Using VASP at the r2SCAN+rVV10 level, we have calculated the minimum direct gaps of 9 crystals of space group R-3c that contain oxygen, and the table below sets them side by side. The crystal structures used here had been relaxed beforehand with PBE. Unlike the other columns, the mean atomic mass is not calculated but simply read off from the formula.

```
crystal,minimum direct gap (eV),mean atomic mass (u)
MgCO3,6.22,16.9
CaCO3,5.75,20.0
Al2O3,6.60,20.4
ZnCO3,5.07,25.1
Sc2O3,4.80,27.6
LiNbO3,2.88,29.6
CdCO3,4.09,34.5
Ga2O3,3.23,37.5
LiBiO3,0.83,52.8
```

On the whole, crystals with a larger minimum direct gap tend to have a lower mean atomic mass, although the trend is not without exceptions. Al2O3 is one case that doesn't fit. Its minimum direct gap of 6.60 eV is larger than the 6.22 eV of MgCO3. Its mean atomic mass of 20.4 u is higher than the 16.9 u of MgCO3.

Of the crystals in the table, Al2O3 has the largest minimum direct gap, 6.60 eV, and LiBiO3 the smallest, 0.83 eV. The 4 crystals that contain carbon have a mean minimum direct gap of 5.28 eV, while the remaining ones average 3.67 eV.